## Data for silicon vacancies in crystals that contain germanium: defect formation energy, outward shift of the neighbours and maximum shift of a host atom

In the table below, 12 silicon vacancies in crystals that contain germanium are listed together with their defect formation energy, outward shift of the neighbours and maximum shift of a host atom, which were calculated with PBEsol using GPAW.

| crystal | crystal structure | defect | defect formation energy (eV) | mean outward shift of neighbours (Å) | max. shift of a host atom (Å) |
|---|---|---|---|---|---|
| Si4Ge3C | R3m | Si vacancy (site 2 of 4), cell of 31 atoms | 1.27 | 0.2 | 0.57 |
| SiGe2Sn | I-42d | Si vacancy, −3% biaxial strain in the (001) plane, cell of 31 atoms | 1.53 | -0.5 | 0.50 |
| Si6GeSn | Pm | Si vacancy (site 2 of 6), cell of 31 atoms | 1.89 | 0.2 | 0.91 |
| Si4Ge7Sn | P3m1 | Si vacancy (site 4 of 4), cell of 35 atoms | 2.22 | -0.4 | 0.83 |
| Si3Ge5 | P3m1 | Si vacancy (site 3 of 3), cell of 31 atoms | 2.35 | -0.2 | 0.38 |
| Si5Ge3 | P3m1 | Si vacancy (site 5 of 5), cell of 31 atoms | 2.41 | -0.6 | 2.01 |
| Si5Ge6Sn | Cm | Si vacancy (site 4 of 5), cell of 35 atoms | 2.47 | -0.2 | 0.32 |
| Si5Ge7 | Cm | Si vacancy (site 4 of 5), cell of 35 atoms | 2.55 | -0.5 | 2.04 |
| Si2Ge5 | C2/m | Si vacancy (next to 3 Ge and 1 Si), cell of 27 atoms | 2.58 | -0.5 | 1.13 |
| SiGe | Imm2 | Si vacancy (next to 2 Ge and 2 Si), cell of 29 atoms | 3.05 | -0.4 | 0.40 |
| Si4Ge | R3m | Si vacancy (site 5 of 8), cell of 29 atoms | 3.45 | -0.3 | 0.62 |
| Si5Ge | I-4m2 | Si vacancy (site 1 of 3), cell of 29 atoms | 3.62 | -0.3 | 0.29 |

The defect formation energy and the outward shift of the neighbours do not appear to be related in any clear way here. The defect formation energy ranges from 1.27 eV for the Si vacancy in Si4Ge3C to 3.62 eV for the Si vacancy in Si5Ge. The 4 crystals that contain tin have a mean defect formation energy of 2.03 eV, the others one of 2.66 eV. For the defect energies, neutral defects were assumed, and atoms were taken as exchanged with the pure elements.